We calculated the effective electron mass, mean nearest-neighbour distance and ionisation energy of 13 sheets that contain selenium with PBEsol, using GPAW, and the results are listed below.

| crystal | electron mass (mₑ) | mean nearest-neighbour distance (Å) | ionisation energy (eV) |
|---|---|---|---|
| BiSb3Te3Se3 | 0.10 | 2.85 | 5.14 |
| BiSb3Se6 | 0.11 | 2.80 | 5.50 |
| Bi4Se5S | 0.11 | 2.87 | 5.90 |
| BiSb5Se9 | 0.11 | 2.81 | 5.48 |
| GeBiSbSe4 | 0.12 | 2.78 | 5.42 |
| Ga2TeSe | 0.15 | 2.50 | 5.56 |
| GaIn5Te2Se4 | 0.17 | 2.64 | 5.70 |
| Ga5In3Se8 | 0.17 | 2.49 | 5.96 |
| ScSbSe3 | 0.19 | 2.71 | 5.54 |
| In2SeS | 0.21 | 2.58 | 6.19 |
| Sn3Se2S4 | 0.34 | 2.59 | 6.16 |
| Zr8TeSe3S12 | 0.41 | 2.57 | 5.74 |
| ZrTiSn2Se8 | 0.97 | 2.60 | 5.85 |

The effective electron mass ranges from 0.10 mₑ for BiSb3Te3Se3 up to 0.97 mₑ for ZrTiSn2Se8. If you compare pairs of crystals, the one with the larger effective electron mass mostly has the smaller mean nearest-neighbour distance. Not every pair follows this. For ZrTiSn2Se8 the effective electron mass is 0.97 mₑ and the mean nearest-neighbour distance is 2.60 Å. For Ga5In3Se8 they are 0.17 mₑ and 2.49 Å. So the larger effective electron mass here comes with the larger mean nearest-neighbour distance.